Calculated change in volume per atom and distance to the site's neighbours for 20 tin-doped crystals. Method GFN1-xTB, program tblite 0.8.0.

| crystal | crystal structure | defect | change in volume (%) | mean distance to neighbours (Å) |
|---|---|---|---|---|
| Nb | bcc | Sn-doped, cell of 32 atoms | -0.97 | 2.973 |
| Ag | fcc | Sn-doped, cell of 27 atoms | -1.14 | 2.944 |
| In4As3P | P-42m | Sn-doped, +1.6% biaxial strain in the (001) plane, cell of 32 atoms | 1.55 | 2.782 |
| GaAlAs2 | P-4m2 | Sn-doped, cell of 32 atoms | 1.27 | 2.701 |
| Al4AsP3 | Amm2 | Sn-doped, cell of 32 atoms | 0.80 | 2.658 |
| Ge | P6_3/mmc | Sn-doped, cell of 32 atoms | 0.76 | 2.648 |
| Al2GaAsP2 | Imm2 | Sn-doped, cell of 30 atoms | 1.24 | 2.647 |
| Al2Ga2AsP3 | Fmm2 | Sn-doped, cell of 32 atoms | 1.24 | 2.641 |
| SiGe | zinc blende | Sn-doped, cell of 32 atoms | 0.86 | 2.626 |
| AlP | zinc blende | Sn-doped, cell of 54 atoms | 0.91 | 2.616 |
| Al3Ga4As7 | R3m | Sn-doped, cell of 42 atoms | 1.51 | 2.604 |
| GaP | wurtzite | Sn-doped, +0.75% biaxial strain in the (0001) plane, cell of 36 atoms | 0.71 | 2.595 |
| Al2GaInP4 | Pm | Sn-doped, cell of 32 atoms | -0.79 | 2.587 |
| Ga5InBAs7 | R3m | Sn-doped, cell of 56 atoms | 0.09 | 2.558 |
| Al2AsP | R3m | Sn-doped, +1.2% biaxial strain in the (0001) plane, cell of 28 atoms | 1.78 | 2.549 |
| Al4As3P | Pmm2 | Sn-doped, cell of 32 atoms | 1.97 | 2.532 |
| AlAs | zinc blende | Sn-doped, cell of 32 atoms | 2.15 | 2.525 |
| RuO2 | P4_2/mnm | Sn-doped, cell of 24 atoms | 2.39 | 2.172 |
| BN | zinc blende | Sn-doped, cell of 54 atoms | 5.65 | 2.007 |
| C | Ia-3 | Sn-doped, cell of 32 atoms | 7.41 | 1.938 |

Where the change in volume per atom is larger, the distance to the site's neighbours is mostly smaller. Sn-doped In4As3P vs Sn-doped Al2GaInP4: the change in volume per atom of Sn-doped In4As3P is larger (1.55 % vs -0.79 %), its distance to the site's neighbours larger (2.782 Å vs 2.587 Å). Contrary to the trend. Sn-doped GaAlAs2 and Sn-doped Ga5InBAs7 also go against the trend: Sn-doped GaAlAs2 has the larger change in volume per atom (1.27 % vs. 0.09 %), but its distance to the site's neighbours is larger (2.701 Å vs. 2.558 Å). Of all entries, Sn-doped Nb has the largest distance to the site's neighbours and Sn-doped C the smallest (2.973 Å and 1.938 Å).